**A table of computed band gaps for crystals that contain gallium**

We calculated the band gaps of 19 crystals that contain gallium with G0W0@HSE06. The runs were done in VASP. The table below collects the results. The crystal structures were relaxed beforehand with HSE06. The calculations do not produce the mean atomic mass. We obtain it from the formula of each crystal. Calculations of this kind do not establish that each crystal can be made. Some of these crystals exist only on paper.

| crystal | structure | mean atomic mass (u) | band gap (eV) |
|---|---|---|---|
| GaInAg2TeSe3 | P1 | 95.6 | 1.256 |
| Ga2Ag2TeSe3 | C2 | 90.0 | 1.524 |
| Ga2TeSe | Ima2 | 86.5 | 0.655 |
| GaAuS2 | I-42d | 82.7 | 1.130 |
| GaInAsP | Pmm2 | 72.6 | 1.344 |
| Ga2Cu2Se3S | C2 | 66.9 | 1.525 |
| AgGaS2 | P3m1 | 60.4 | 2.080 |
| AlGaAsP | Pmm2 | 50.7 | 2.185 |
| GaCuS2 | I-42d | 49.3 | 2.117 |
| SrGaSiH | P3m1 | 46.6 | 1.135 |
| GaBAsP | Pmm2 | 46.6 | 1.135 |
| GaCuO2 | R-3m | 41.3 | 2.860 |
| Ga2O3 | R-3c | 37.5 | 5.476 |
| LiGaS2 | I-42d | 35.2 | 5.095 |
| AlGa2N3 | P3m1 | 34.7 | 4.381 |
| Al3GaP4 | Amm2 | 34.3 | 2.578 |
| Sc2GaN3 | C2/c | 33.6 | 2.143 |
| ScAlGa2O6 | C2/m | 30.7 | 4.312 |
| GaBN2 | R3m | 27.1 | 4.625 |

Among these crystals, the band gap is largest for Ga2O3 (5.476 eV). It is smallest for Ga2TeSe (0.655 eV). A higher mean atomic mass usually goes with a smaller band gap in this set. The trend does not hold for Ga2Cu2Se3S and SrGaSiH. Ga2Cu2Se3S has a mean atomic mass of 66.9 u, which is higher than the 46.6 u of SrGaSiH. Its band gap of 1.525 eV is still larger than the 1.135 eV of SrGaSiH. Averaged over the 3 crystals that contain oxygen, the band gap is 4.216 eV. The other crystals give a mean of 2.182 eV.